The rows hold 11 crystals of three elements. Their mean nearest-neighbour distance, formation energy and density are calculated values, obtained with PW91 in SIESTA. Unlike the other values, mean atomic mass is taken directly from the formula.

| crystal | mean nearest-neighbour distance (Å) | mean atomic mass (u) | formation energy (eV/atom) | density (g/cm³) |
|---|---|---|---|---|
| LuAuGe (P6_3mc) | 2.7567 | 148.2 | -0.74 | 12.0 |
| Cu2AuSn (Amm2) | 2.7271 | 110.7 | 0.04 | 11.0 |
| HfRuN (P3m1) | 2.1681 | 97.9 | -0.64 | 11.9 |
| AuSbO2 (R-3m) | 2.1259 | 87.7 | -0.60 | 8.1 |
| ZnIn2Se4 (Aem2) | 2.5624 | 87.3 | -0.62 | 5.2 |
| TaNbO5 (Pmc2_1) | 1.8673 | 50.6 | -2.78 | 4.8 |
| Zr2TiN3 (P2/m) | 2.2170 | 45.4 | -1.96 | 6.6 |
| InCoO3 (P6_3/mmc) | 1.9771 | 44.4 | -1.23 | 6.4 |
| Sc5In2N7 (I-4m2) | 2.1264 | 39.5 | -1.38 | 4.3 |
| KTiO3 (P4mm) | 2.0324 | 27.0 | -2.47 | 2.9 |
| NaTiO3 (P4mm) | 1.9767 | 23.8 | -2.40 | 2.9 |

No crystal in the table exceeds LuAuGe in mean nearest-neighbour distance, at 2.7567 Å. None falls below TaNbO5, at 1.8673 Å. Mean atomic mass and mean nearest-neighbour distance go together, as a rule. A higher mean atomic mass mostly comes with a larger mean nearest-neighbour distance. Compare AuSbO2 with Zr2TiN3. The mean atomic mass is 87.7 u for AuSbO2 and 45.4 u for Zr2TiN3. The mean nearest-neighbour distance is 2.1259 Å and 2.2170 Å. So AuSbO2 has the higher mean atomic mass and yet the smaller mean nearest-neighbour distance. The mean atomic mass of AuSbO2 is 87.7 u, that of ZnIn2Se4 is 87.3 u, nearly the same. The mean nearest-neighbour distance is 2.1259 Å for AuSbO2 but 2.5624 Å for ZnIn2Se4.